A table of elastic constant C33, Poisson's ratio and elastic constant C13 for crystals that contain gallium

The table lists the elastic constant C33, Poisson's ratio and elastic constant C13 of 9 crystals that contain gallium. All values were calculated with PET-MAD-S 1.6+D3(BJ) in UPET.

```
crystal     structure  C33 (GPa)  Poisson's ratio  C13 (GPa)
GaBP2             R3m      292.4            0.209       52.7
GaAgSe2         I-42d       61.5            0.368       48.1
GaInAg2Te4        I-4       53.3            0.365       39.6
Al4GaAsP4         R3m      162.4            0.254       38.5
Ga3InSb4         P3m1      104.4            0.264       23.3
GaSb         wurtzite      115.9            0.247       21.3
GaIn7TeSe7       P3m1       38.7            0.269       12.8
GaTlGe2Te2        R3m       48.0            0.259       12.1
Ga2TeSe           R3m       34.0            0.234        9.9
```

The range of elastic constant C33 runs from 34.0 GPa for Ga2TeSe up to 292.4 GPa for GaBP2. Crystals with a higher elastic constant C33 tend to have a higher elastic constant C13 as well. Compare GaSb and GaInAg2Te4. The elastic constant C33 is 115.9 GPa for GaSb and 53.3 GPa for GaInAg2Te4, so GaSb has the higher elastic constant C33. Still, its elastic constant C13 of 21.3 GPa is lower than the 39.6 GPa of GaInAg2Te4. Crystals that contain tellurium (4 of them) average 43.5 GPa in elastic constant C33, against 147.3 GPa for the remainder.